# Work function and density of states near the Fermi level calculated for films that contain titanium

Calculated values of the work function and density of states near the Fermi level are reported for 11 films that contain titanium. All calculations were performed with SIESTA at the PBEsol level. Structural relaxation was performed separately, using LDA, before the properties were computed.

```
crystal,crystal structure,film,work function (eV),DOS within 0.2 eV of the Fermi level (states/eV per atom)
TiNbO4(100),Cmmm,13.1 Å,4.71,0.468
TiMo(010),Cmmm,4.6 Å,4.33,1.109
HfTiGe2(010),Amm2,7.5 Å,3.68,0.720
TiSi(100),Pnma,12.8 Å,2.66,0.502
TiMoSi4(110),F222,6.0 Å,4.14,0.587
HfTiN2(110),P4/mmm,8.7 Å,2.17,0.426
TiVO4(100),Cmmm,9.6 Å,5.74,0.335
Ti3AgS3(0001),P6_3/mmc,6.7 Å,3.66,1.077
Ti2CN(11-20),R-3m,6.0 Å,3.39,0.539
Ti2CoCu(010),P2_1/m,6.0 Å,2.96,0.841
ZrTiSi4(010),Pmmn,5.4 Å,4.25,0.480
```

The highest density of states near the Fermi level is found for TiMo(010) (1.109 states/eV per atom), the lowest for TiVO4(100) (0.335 states/eV per atom). The work function and the density of states near the Fermi level of the listed crystals do not appear to be correlated in any clear way.